We consider 10 crystals of two elements. Their bulk moduli were computed in the unnamed code at the r2SCAN level and are listed below. The mean atomic mass is not a result of the calculations. It follows directly from the formula.

| crystal | mean atomic mass (u) | bulk modulus (GPa) |
|---|---|---|
| CrIr3 (Pm-3m) | 157.16 | 315 |
| Be3N2 (R3m) | 11.01 | 220 |
| Al4C3 (R-3m) | 20.57 | 171 |
| CeO2 (P4_2/mnm) | 57.37 | 134 |
| RuSb2 (Pnnm) | 114.86 | 124 |
| CeN (rock salt) | 77.06 | 121 |
| ScCu (CsCl type) | 54.25 | 96 |
| YSi2 (P6/mmm) | 48.36 | 89 |
| YSi2 (AlB2 type) | 48.36 | 89 |
| GaAs (P4/mmm) | 72.32 | 72 |

The table gives no sign of a clear link between the mean atomic mass and the bulk modulus. Among these crystals, the bulk modulus of CrIr3 is highest, namely 315 GPa. That of GaAs is lowest, namely 72 GPa.